## Table of band gaps for crystals of space group Immm that contain oxygen

The following table contains the band gaps of 8 crystals of space group Immm that contain oxygen. None of the values are measured. They were obtained from calculations with PBE in VASP 6.6.1. The atomic positions and cell shapes were optimized in advance with another method, PBEsol. The column for mean atomic mass comes from the chemical formula alone and not from the calculations.

| crystal | mean atomic mass (u) | band gap (eV) |
|---|---|---|
| Hf2SnO6 | 63.5 | 2.1 |
| Hf2GeO6 | 58.4 | 0.9 |
| BaSr4O5 | 56.8 | 2.5 |
| Hf2GeSnO8 | 56.4 | 2.0 |
| Ti3TaO8 | 37.7 | 0.0 |
| Si3PbO8 | 35.0 | 2.0 |
| Ti3NbO8 | 30.4 | 0.0 |
| Ti3VO8 | 26.9 | 0.0 |

The mean band gap is 0.0 eV among the 3 crystals that contain titanium and 1.9 eV among those that do not. In general, the mean atomic mass is higher where the band gap is larger, with some exceptions. Not every pair follows this rule. With 2.0 eV against 0.9 eV, Hf2GeSnO8 has a larger band gap than Hf2GeO6, but its mean atomic mass is lower: 56.4 u compared with 58.4 u. Band gaps from PBE tend to be smaller than measured band gaps.